The table below lists the density of states near the Fermi level and change in volume per atom of 10 point defects in crystals that contain oxygen. I calculated all values with PBE in the unnamed plane-wave code.

| crystal | crystal structure | defect | DOS within 0.4 eV of the Fermi level (states/eV per atom) | change in volume (%) |
|---|---|---|---|---|
| Ti4O5 | I4/m | N-doped, cell of 36 atoms | 0.432 | −0.1 |
| La2CuO4 | Cmce | Li-doped, cell of 28 atoms | 0.120 | −1.9 |
| LiCo2O4 | P2/m | 12.5% Fe | 0.537 | 0.3 |
| CoPdO2 | R-3m | Cl-doped, cell of 28 atoms | 0.395 | 4.0 |
| IrWO5 | Amm2 | Nb-doped, cell of 28 atoms | 0.262 | 0.7 |
| La6In2CO | P4/mmm | Se-doped, cell of 40 atoms | 0.681 | 4.3 |
| HgReO3 | cubic perovskite | In-doped, cell of 40 atoms | 0.539 | 2.5 |
| Ru2O3 | C2/c | 16.7% F | 0.608 | 4.2 |
| InAg3O2 | R-3m | Ni-doped, cell of 24 atoms | 0.223 | −5.2 |
| OsO3 | ReO3 type | N-doped, cell of 32 atoms | 0.363 | 0.1 |

In most cases, the crystal with the larger change in volume per atom also has the higher density of states near the Fermi level. One counterexample is Nb-doped IrWO5 compared with N-doped Ti4O5. Its change in volume per atom is larger (0.7 % versus −0.1 %), while its density of states near the Fermi level is lower (0.262 states/eV per atom versus 0.432 states/eV per atom).